**Calculated surface energy and minimum direct gap of films that contain zinc**

The table below lists the surface energy and minimum direct gap of 6 films that contain zinc, as calculated with PW91 in SIESTA.

| crystal | crystal structure | film | surface energy (J/m²) | minimum direct gap (eV) |
|---|---|---|---|---|
| Mg2ZnO3(001) | Immm | 13.6 Å | 2.2 | 1.475 |
| MgZnO2(11-20) | R-3m | 9.0 Å | 2.0 | 1.121 |
| ZnO(10-10) | wurtzite | 11.2 Å | 1.1 | 1.107 |
| ZnS2(001) | Pa-3 | 12.0 Å | 0.3 | 1.865 |
| MgZnTe2(100) | Pmn2_1 | 4.5 Å | 0.3 | 3.082 |
| ZnCdTe2(11-20) | R3m | 6.8 Å | 0.3 | 1.668 |

For MgZnO2(11-20) and ZnO(10-10), the minimum direct gap is almost equal, at 1.121 eV and 1.107 eV, whereas the surface energy is clearly different, at 2.0 J/m² and 1.1 J/m². For most pairs of crystals in the table, the one whose minimum direct gap is larger has the lower surface energy. The comparison between Mg2ZnO3(001) and ZnO(10-10) departs from this pattern, since Mg2ZnO3(001) has the larger minimum direct gap, 1.475 eV against 1.107 eV, while its surface energy is higher, 2.2 J/m² against 1.1 J/m². A mean surface energy of 1.8 J/m² is found for the 3 crystals that contain oxygen, and one of 0.3 J/m² for the remaining crystals.